We calculated the volume per atom and maximum atomic spin moment of 6 crystals that contain yttrium with PBEsol, using Quantum ESPRESSO 7.5, and collected the results in the table below.

```
crystal    structure  volume per atom (Å³)  max. spin moment of an atom (μB)
Y2Ti2S3O3      P-4m2                  16.6                               0.1
YRu3Pb2       P6/mmm                  19.9                               0.2
Y6Fe3Cu          P-3                  21.5                               0.8
Y3FeCu        P6_3/m                  22.0                               0.9
Y6FeCu3          P-6                  22.6                               1.7
Y2Mn2S3O3      P-4m2                  15.6                               2.8
```

For this set of crystals, knowing the maximum atomic spin moment tells us little about the volume per atom. The volume per atom is largest for Y6FeCu3 (22.6 Å³) and smallest for Y2Mn2S3O3 (15.6 Å³).